Calculated band gap and shear modulus of crystals that contain lead

We consider 9 crystals that contain lead. Their band gap and shear modulus, given in the table, are results of optB88-vdW calculations carried out in VASP 6.6.1.

| crystal | band gap (eV) | shear modulus (GPa) |
|---|---|---|
| HfPbO3 (cubic perovskite) | 2.46 | 91.67 |
| PbZrO3 (cubic perovskite) | 2.36 | 81.56 |
| PbTiO3 (cubic perovskite) | 1.64 | 98.04 |
| SnPbO3 (cubic perovskite) | 1.19 | 85.69 |
| Pb2TeSe (R-3m) | 0.63 | 26.43 |
| Pb3SeS2 (P-3m1) | 0.45 | 30.59 |
| Ca3PbO (Pm-3m) | 0.00 | 47.53 |
| Sr3PbO (Pm-3m) | 0.00 | 37.20 |
| Ba3PbO (Pm-3m) | 0.00 | 27.02 |

In most cases, the crystals whose band gap is larger are also those whose shear modulus is higher. One exception is Pb2TeSe. Its band gap of 0.63 eV exceeds the 0.00 eV of Ca3PbO, while its shear modulus, at 26.43 GPa, is lower than that of Ca3PbO, at 47.53 GPa.